For 10 point defects in crystals that contain niobium we tabulate the defect formation energy, maximum shift of a host atom and outward shift of the neighbours. These are computed results, obtained with MACE-MPA-0 using MACE 0.3.16.

```
crystal     crystal structure                                               defect  defect formation energy (eV)  max. shift of a host atom (Å)  mean outward shift of neighbours (Å)
HfNb2VC4                  R3m  C vacancy (next to 3 Hf and 3 Nb), cell of 31 atoms                         0.692                          0.078                                   0.1
NaNbO3                    R-3                         Nb vacancy, cell of 39 atoms                        14.044                          1.117                                   0.6
Hf2NbN3                  Immm                  Nb-on-Hf antisite, cell of 30 atoms                         1.487                          0.197                                   0.1
NaLiNb2O6                  R3                  Nb-on-Na antisite, cell of 40 atoms                         0.929                          0.349                                  -0.2
Nb2Al3Ni             P6_3/mmc                  Al-on-Nb antisite, cell of 36 atoms                         1.208                          0.035                                   0.0
YNbGe2O8                  I-4           Ge vacancy (site 2 of 2), cell of 23 atoms                         9.691                          0.373                                   0.2
TaNbP2                     Cm           Nb vacancy (site 2 of 3), cell of 35 atoms                         3.034                          0.083                                   0.0
SrLi2Nb2O7               Cmcm            O vacancy (site 2 of 4), cell of 23 atoms                         5.088                          0.619                                   0.1
NbSi2C3                  P3m1                  Si-on-Nb antisite, cell of 24 atoms                         0.328                          0.200                                  -0.1
Nb6CN2                  P-3m1                          N vacancy, cell of 35 atoms                         2.560                          0.031                                   0.0
```

For the outward shift of the neighbours, the extremes are the Nb vacancy in NaNbO3 (0.6 Å) and the Nb-on-Na antisite in NaLiNb2O6 (-0.2 Å), the former being the largest and the latter the smallest. The outward shift of the neighbours and the defect formation energy tend to rise together: a larger outward shift of the neighbours mostly goes with a higher defect formation energy. The trend does not hold for the C vacancy in HfNb2VC4 and the Nb vacancy in TaNbP2. Although the outward shift of the neighbours of the C vacancy in HfNb2VC4 is larger (0.1 Å against 0.0 Å), its defect formation energy of 0.692 eV is lower than the 3.034 eV of the Nb vacancy in TaNbP2. Here the defects carry no charge, and the energies assume that atoms are exchanged with the pure elements.